Density of states near the Fermi level and substitution energy for a set of point defects in crystals that contain sulfur

Given: the density of states near the Fermi level and substitution energy of 8 point defects in crystals that contain sulfur, as calculated with PBE+D3(BJ) in the unnamed plane-wave code.

```
crystal	crystal structure	defect	DOS within 0.4 eV of the Fermi level (states/eV per atom)	substitution energy (eV)
LiTi3S6	P-3m1	Pb-doped, cell of 30 atoms	0.43	5.0
Nb2W2Se3S5	P3m1	As-doped, cell of 36 atoms	0.39	2.1
TaMoSe2S2	P3m1	Bi-doped, cell of 24 atoms	0.52	2.0
TiReMo2S8	Pmm2	P-doped, cell of 24 atoms	0.47	1.8
TaMoS4	P-6m2	P-doped, cell of 54 atoms	0.38	1.7
TiPdMoS6	Cm	Sb-doped, cell of 45 atoms	0.30	0.8
NbWS4	P-6m2	Cl-doped, cell of 24 atoms	0.38	0.8
Ge5Se3S7	P3m1	Sb-doped, cell of 60 atoms	0.15	0.2
```

- Crystals with a higher substitution energy mostly have a higher density of states near the Fermi level.
- Pb-doped LiTi3S6 and Bi-doped TaMoSe2S2 go against it. Although the substitution energy of Pb-doped LiTi3S6 (5.0 eV) is higher than that of Bi-doped TaMoSe2S2 (2.0 eV), its density of states near the Fermi level (0.43 states/eV per atom) is lower than the 0.52 states/eV per atom of Bi-doped TaMoSe2S2.
- At 0.52 states/eV per atom, the density of states near the Fermi level of Bi-doped TaMoSe2S2 is the highest. At 0.15 states/eV per atom, that of Sb-doped Ge5Se3S7 is the lowest.

Each defect is neutral, and its energy is taken for atoms exchanged with the pure elements.